This table holds calculated maximum atomic spin moments for 12 crystals that contain antimony. The method was LDA, run in CP2K. The crystal structures were relaxed beforehand with PBEsol. Unlike the other columns, the mean atomic mass is fixed by the formula. It was not calculated.

```
crystal            max. spin moment of an atom (μB)  mean atomic mass (u)
CrSb2O6 (P-31m)                                3.45                  43.5
MnFeSb2O6 (R3)                                 3.62                  45.0
NiSbO3 (R3c)                                   1.36                  45.7
MnFeBiSbO6 (R3)                                3.63                  53.8
Na2Mn2SbAs (P4mm)                              3.89                  58.8
MnNi2Sb (Heusler)                              3.76                  73.5
NaFe2Sb2 (I4/mmm)                              2.22                  75.6
Mn2Sb (P4/nmm)                                 3.27                  77.2
FeSb (Cmcm)                                    1.74                  88.8
MnNiSbI (P3m1)                                 3.86                  90.6
CrSb2 (Pnn2)                                   2.91                  98.5
La2MnSb4 (P-4m2)                               3.58                 117.1
```

The maximum atomic spin moment is largest for Na2Mn2SbAs and smallest for NiSbO3. The values are 3.89 μB and 1.36 μB. The table shows no clear relation between the maximum atomic spin moment and the mean atomic mass. 7 crystals in the table contain manganese. Their mean maximum atomic spin moment is 3.66 μB. The others average 2.34 μB. Compare MnFeSb2O6 and La2MnSb4. Their maximum atomic spin moment is close, at 3.62 μB and 3.58 μB. Their mean atomic mass is far apart, at 45.0 u and 117.1 u.